# Calculated density of states near the Fermi level and work function across films that contain germanium

The table lists the density of states near the Fermi level and work function of 11 films that contain germanium, which we calculate with vdW-DF-C09 in SIESTA 5.4.2. The structures come from a prior relaxation with PBEsol.

```
crystal          crystal structure                     film  DOS within 0.2 eV of the Fermi level (states/eV per atom)  work function (eV)
FeGe(10-10)                 P6/mmm                   14.1 Å                                                       0.71                 4.3
NiPtGe(100)                   Pmmn                    7.0 Å                                                       0.70                 4.8
CoPtSiGe(110)                 P4mm                    9.3 Å                                                       0.67                 5.0
SrNi2Ge2(100)               I4/mmm                    4.1 Å                                                       0.61                 3.4
MoSiGe(110)                   I4mm                   11.5 Å                                                       0.53                 4.2
Ti2SiGe(010)                  Cmmm                    4.3 Å                                                       0.47                 3.5
Al5Ni7Ge2(110)                   –  14 Å, Ge at the surface                                                       0.43                 4.7
PdPtSiGe(010)               Pmc2_1                   12.2 Å                                                       0.38                 4.3
Pt4SiGe2Sn(001)                  –  11 Å, Sn at the surface                                                       0.25                 4.3
Pt2SiGe(100)                  Pmma                    9.8 Å                                                       0.19                 4.9
Cu2GeTe3(010)                    –  13 Å, Te at the surface                                                       0.16                 4.6
```

Of all entries, FeGe(10-10) has the highest density of states near the Fermi level, at 0.71 states/eV per atom, and Cu2GeTe3(010) has the lowest, at 0.16 states/eV per atom. Across the table, the work function gives no clear guide to the density of states near the Fermi level.